Using SevenNet and SevenNet-l3i5, we calculated the formation energy, Young's modulus and mean nearest-neighbour distance of 16 crystals of space group I-4m2, and the table that follows lists them for each crystal.

```
crystal     formation energy (eV/atom)  Young's modulus (GPa)  mean nearest-neighbour distance (Å)
ScTaSi2O8                      -2.9352                  261.8                                1.713
LuNbSi2O8                      -2.8927                  237.6                                1.725
YTaSi2O8                       -2.9386                  234.8                                1.732
LaTaSi2O8                      -2.8389                  164.6                                1.752
Ce2SiSnO8                      -2.6976                  102.2                                1.894
ScTaO4                         -3.1829                  139.7                                2.008
Al3P2N                         -0.6931                  113.5                                2.156
Li2LuInO4                      -2.3702                  115.6                                2.197
ZrHf2TiN4                      -1.7462                  324.6                                2.230
HfTiNiSi2                      -0.6768                   84.7                                2.492
GdNiRuSi2                      -0.8662                  146.0                                2.511
BaCoNiAs2                      -0.6464                   53.6                                2.572
AlCoCuIr                       -0.2767                  119.2                                2.578
In3AsP2                        -0.2300                   74.9                                2.602
LaSiGe                         -0.6835                   45.8                                2.704
MgHg2Te2Se                     -0.4101                   33.6                                2.785
```

The Young's modulus ranges from 33.6 GPa for MgHg2Te2Se up to 324.6 GPa for ZrHf2TiN4. On the whole, the mean nearest-neighbour distance falls as the Young's modulus rises: where the Young's modulus is higher, the mean nearest-neighbour distance is usually smaller. Not every pair follows the trend. Compare GdNiRuSi2 and Ce2SiSnO8: the Young's modulus is 146.0 GPa for GdNiRuSi2 and 102.2 GPa for Ce2SiSnO8, while the mean nearest-neighbour distance is 2.511 Å and 1.894 Å, so here the mean nearest-neighbour distance is larger for the crystal whose Young's modulus is higher.